# Data: maximum atomic spin moment and formation energy of crystals that contain hafnium

Below are maximum atomic spin moment and formation energy for 9 crystals that contain hafnium. The values were computed with PBEsol, using VASP.

```
crystal     structure  max. spin moment of an atom (μB)  formation energy (eV/atom)
ZrHf2Cr2N5        R3m                               2.4                       −1.36
Hf2Cr3CN4        R-3m                               2.3                       −0.86
HfNbVMoO8          P2                               1.8                       −2.59
HfMoO4           Cmmm                               1.7                       −2.68
Hf2Nb2CrC5        R3m                               1.7                       −0.63
Hf2TiRuO8          P2                               1.4                       −2.80
Hf2TiVO8         C222                               0.9                       −3.16
Hf2TiTaO8        Pmm2                               0.6                       −3.21
Hf2TiTaO8          Pm                               0.6                       −3.24
```

Maximum atomic spin moment and formation energy tend to rise together: where maximum atomic spin moment is larger, formation energy is mostly higher. One exception: ZrHf2Cr2N5, with maximum atomic spin moment 2.4 μB, has a formation energy of −1.36 eV/atom, while Hf2Nb2CrC5, with maximum atomic spin moment 1.7 μB, has −0.63 eV/atom. So ZrHf2Cr2N5 has the larger maximum atomic spin moment but its formation energy is lower.

The 6 crystals that contain oxygen have a mean formation energy of −2.95 eV/atom, the others one of −0.95 eV/atom. Of the crystals listed, Hf2Nb2CrC5 has the highest formation energy and Hf2TiTaO8 (Pm) the lowest.